In the table I have put together the elastic constant C11, elastic constant C13, density and elastic constant C33 of 12 crystals that contain silver. I calculated every value myself in the unnamed plane-wave code at the PBEsol level.

```
crystal             C11 (GPa)  C13 (GPa)  density (g/cm³)  C33 (GPa)
Co2AgMo (P4/mmm)        328.4     212.33           10.467        298
Al4Ni3Ag (P4/mmm)       196.0     135.86            6.397        200
TiAgPt2 (P-6m2)         270.1     134.58           14.656        291
In2AgAuO4 (P-6m2)       169.6     101.31            8.486        325
NiAg3 (P-6m2)           216.1      84.73           10.482        221
Ba2AgSbO6 (I4/m)        206.6      81.98            6.924        121
TiTaAg2 (P-6m2)         220.8      75.71           11.003        252
Sc2CuAgS4 (I-4)          78.3      69.92            3.739         93
AgGaS2 (I-42d)           94.0      62.62            4.788         86
CdAg2SiSe4 (I-42m)       71.1      51.64            5.590         72
Al2CuAgTe4 (I-42m)       71.6      45.08            5.398         72
Ag5BrCl4 (I4/mmm)        64.7      44.86            6.082         80
```

Of all the crystals in the table, TiAgPt2 has the highest density (14.656 g/cm³) and Sc2CuAgS4 the lowest (3.739 g/cm³). As far as I can see, the elastic constant C11 tends to be higher where the density is higher, with some exceptions. An example that breaks the pattern is Ag5BrCl4 compared with Sc2CuAgS4. Its density (6.082 g/cm³) is higher than that of Sc2CuAgS4 (3.739 g/cm³), and still its elastic constant C11 (64.7 GPa) is lower than the 78.3 GPa of Sc2CuAgS4. I found that Co2AgMo and NiAg3 are very close in density, with 10.467 g/cm³ and 10.482 g/cm³, while the elastic constant C11 is 328.4 GPa for the first and 216.1 GPa for the second.